For 13 point defects in crystals that contain oxygen, the maximum gap near the Fermi level, maximum atomic spin moment and distance to the site's neighbours were calculated with LDA using VASP 6.6.1, and the results are given below.

```
crystal    crystal structure                                                              defect  max. gap near the Fermi level (eV)  max. spin moment of an atom (μB)  mean distance to neighbours (Å)
Ag2SiTeO6                 R3                                          Bi-doped, cell of 40 atoms                                 0.8                              0.11                             2.30
LiAlO2                  R-3m                                          Cd-doped, cell of 64 atoms                                 5.1                              0.25                             2.27
CaZrO3                  P3m1  Lu-doped, +2% biaxial strain in the (0001) plane, cell of 30 atoms                                 3.5                              0.09                             2.14
Al2O3                    R-3                                          Sn-doped, cell of 40 atoms                                 4.1                              0.33                             2.14
MgZnO2                  R-3m                                          Cu-doped, cell of 28 atoms                                 1.8                              0.59                             2.11
Zr2SiGeO8                I-4                                           V-doped, cell of 24 atoms                                 1.7                              0.94                             2.09
ZrHfTi2O8               Cmm2                                           N-doped, cell of 24 atoms                                 2.0                              0.38                             2.04
Rb3TaO8                I-42m                                           F-doped, cell of 24 atoms                                 2.7                              0.25                             2.03
BaSrS2O6                  Pm                                                            12.5% Bi                                 3.9                              0.17                             2.03
Si2GeO6                   C2                                          Sb-doped, cell of 36 atoms                                 2.5                              0.23                             1.96
KLaTi2O6              P4/mmm                                                             4.17% N                                 1.4                              0.36                             1.90
MgSiO3                  C2/m                                           N-doped, cell of 30 atoms                                 3.7                              0.50                             1.69
SiO2                P4_12_12                                                               25% B                                 5.6                              0.19                             1.45
```

When the crystals are ordered by maximum atomic spin moment, the values of the distance to the site's neighbours show no clear trend. Among the listed crystals, the distance to the site's neighbours of Bi-doped Ag2SiTeO6 is largest and that of SiO2 with 25% B is smallest, with 2.30 Å and 1.45 Å respectively.